**Debye temperature and lattice parameter a in a set of crystals of space group P-43m that contain sulfur**

I calculated the Debye temperature and lattice parameter a of 15 crystals of space group P-43m that contain sulfur with PET-OMat-S in UPET 0.3.1 and list the results in the table below.

| crystal | elastic Debye temperature (K) | a (Å) |
|---|---|---|
| Hg4TeS3 | 154.4 | 6.170 |
| Rb4MoS4 | 157.3 | 6.767 |
| Cd4Te3S | 162.3 | 6.454 |
| Hg4SeS3 | 170.7 | 6.067 |
| Cd4TeS3 | 194.2 | 6.111 |
| Li3VS4 | 208.6 | 5.963 |
| Cd4SeS3 | 211.9 | 6.004 |
| MgCd3S4 | 243.8 | 5.876 |
| ZnCd3S4 | 250.8 | 5.812 |
| Mg4Se3S | 264.2 | 5.922 |
| Na3CaYS4 | 282.0 | 6.281 |
| Mg3CdS4 | 304.4 | 5.755 |
| Zn3CdS4 | 314.8 | 5.570 |
| Zn4SeS3 | 329.8 | 5.520 |
| Zn3BeS4 | 406.9 | 5.303 |

I observe a tendency for the lattice parameter a to decrease as the Debye temperature increases, with some exceptions. An exception: Na3CaYS4 has a higher Debye temperature than Li3VS4 (282.0 K against 208.6 K), yet its lattice parameter a of 6.281 Å is larger than the 5.963 Å of Li3VS4. Among the crystals, 4 contain zinc. Their mean Debye temperature is 325.6 K, compared with 214.0 K for the others. Down the group, the Debye temperature drops at each step: Zn4SeS3 329.8 K, Cd4SeS3 211.9 K, Hg4SeS3 170.7 K. Of all entries, Zn3BeS4 has the highest Debye temperature (406.9 K) and Hg4TeS3 the lowest (154.4 K).